Below are elastic constant C13, formation energy, Debye temperature and longitudinal speed of sound of 6 crystals that contain nitrogen. All values were calculated in UPET with PET-MAD-S 1.6.

```
crystal   structure  C13 (GPa)  formation energy (eV/atom)  elastic Debye temperature (K)  longitudinal speed of sound (km/s)
HfTiTaN3       P3m1     194.20                       -1.65                          483.6                                5.84
HfTiN2          R3m     122.09                       -1.66                          437.6                                6.04
Ta4NbN5       P-6m2      85.86                       -1.35                          597.0                                6.42
ZrHfN2        P-6m2     101.02                       -1.95                          585.6                                6.58
TaNb2VN4       P3m1     112.47                       -1.34                          723.8                                7.77
Al3PN2         P3m1      88.06                       -1.03                          712.2                                9.15
```

The Debye temperature is highest for TaNb2VN4 (723.8 K) and lowest for HfTiN2 (437.6 K). A higher Debye temperature tends to go with a higher longitudinal speed of sound, with some exceptions.

The trend does not hold for HfTiTaN3 and HfTiN2. HfTiTaN3 has the higher Debye temperature, 483.6 K against 437.6 K, but its longitudinal speed of sound is lower, 5.84 km/s against 6.04 km/s. The mean Debye temperature is 502.3 K among the 3 crystals that contain hafnium and 677.7 K among the others.